# Results for crystals of space group Imm2: band gaps

For 13 crystals of space group Imm2, the table gives the band gaps as we calculate them with PBE, using GPAW 26.7.0. We relax the crystal structures with PBEsol before these calculations. Unlike the other columns, the mean atomic mass follows directly from the formula.

```
crystal      mean atomic mass (u)  band gap (eV)
SnPb2TeSe2                  136.4          0.000
SnPb2C3                      94.9          0.000
ZnCdCu2Ag2                   86.8          0.000
CdHg2Te3                    149.4          0.000
Si3Ge2Sn                     58.0          0.278
Sc2GeTe2Se2                  82.2          0.301
Cd3TeSeS                     96.0          0.553
AlGa2Sb2As                   80.8          0.599
Zn2HgSeS2                    79.1          0.678
Al3BiAsP                     66.0          0.704
Zr3Ge3N8                     43.1          0.825
K2TiBr2Cl4                   47.5          1.502
MgZn2O3                      33.8          1.506
```

For the remaining crystals the mean band gap is 0.667 eV, while for the 3 that contain tin it is 0.093 eV. The mean atomic mass tends to fall as the band gap rises: where the band gap is larger, the mean atomic mass is mostly lower. AlGa2Sb2As and Si3Ge2Sn go against this tendency: AlGa2Sb2As has the larger band gap (0.599 eV against 0.278 eV), yet its mean atomic mass is higher, 80.8 u against 58.0 u.

Band gaps calculated with PBE usually come out smaller than measured band gaps.